## Iridium-doped crystals with their calculated distance to the site's neighbours and density of states near the Fermi level

Listed are 10 iridium-doped crystals and their distance to the site's neighbours and density of states near the Fermi level. The calculations used PBEsol and were carried out in the unnamed plane-wave code.

| crystal | crystal structure | defect | mean distance to neighbours (Å) | DOS within 0.4 eV of the Fermi level (states/eV per atom) |
|---|---|---|---|---|
| TiCo2 | cubic Laves | Ir-doped, cell of 24 atoms | 2.40 | 1.396 |
| TiCo3 | Cu3Au type | Ir-doped, cell of 32 atoms | 2.55 | 1.336 |
| Ti | hcp | Ir-doped, cell of 36 atoms | 2.83 | 1.330 |
| FeNi3 | Cu3Au type | Ir-doped, cell of 32 atoms | 2.51 | 0.912 |
| AlRu | CsCl type | Ir-doped, cell of 32 atoms | 2.59 | 0.836 |
| LaCd2Ru2B | P4/mmm | Ir-doped, cell of 24 atoms | 2.13 | 0.610 |
| TaAlCo2 | Heusler | Ir-doped, cell of 32 atoms | 2.62 | 0.596 |
| HgPt5P | P4/mmm | Ir-doped, cell of 28 atoms | 2.85 | 0.553 |
| Al | Immm | Ir-doped, cell of 48 atoms | 2.76 | 0.401 |
| BaPtSi3 | I4mm | Ir-doped, cell of 25 atoms | 2.41 | 0.318 |

At one end of the density of states near the Fermi level column stands Ir-doped TiCo2 with 1.396 states/eV per atom. At the other end stands Ir-doped BaPtSi3 with 0.318 states/eV per atom. No clear trend links the densities of states near the Fermi level to the distances to the site's neighbours in these data. Crystals that contain titanium, 3 in all, average 1.354 states/eV per atom in density of states near the Fermi level, against 0.604 states/eV per atom for the rest. The distance to the site's neighbours of Ir-doped TiCo2 is 2.40 Å, close to the 2.41 Å of Ir-doped BaPtSi3. The density of states near the Fermi level, however, is 1.396 states/eV per atom for Ir-doped TiCo2 and 0.318 states/eV per atom for Ir-doped BaPtSi3.